# Debye temperature, mean nearest-neighbour distance, Poisson's ratio and shear modulus of selected crystals of space group Pm-3n

The table lists the Debye temperature, mean nearest-neighbour distance, Poisson's ratio and shear modulus of 7 crystals of space group Pm-3n, calculated with PET-OMAD-S in UPET 0.3.1.

```
crystal	elastic Debye temperature (K)	mean nearest-neighbour distance (Å)	Poisson's ratio	shear modulus (GPa)
Ta3Al	282.1	2.65	0.3276	65.65
W	349.2	2.59	0.3093	133.42
Nb3Ir	352.0	2.63	0.3180	85.28
Nb3Rh	361.9	2.63	0.3238	73.00
AlW3	382.4	2.55	0.2780	128.86
V3Sb	446.9	2.51	0.2941	84.64
Cr3Si	705.9	2.30	0.2359	156.62
```

- Crystals with a larger mean nearest-neighbour distance mostly have a higher Poisson's ratio as well.
- Compare AlW3 with V3Sb: the mean nearest-neighbour distance is 2.55 Å and 2.51 Å respectively, so AlW3 has the larger mean nearest-neighbour distance, yet its Poisson's ratio is lower (0.2780 against 0.2941).
- The extremes of mean nearest-neighbour distance are Ta3Al with 2.65 Å and Cr3Si with 2.30 Å.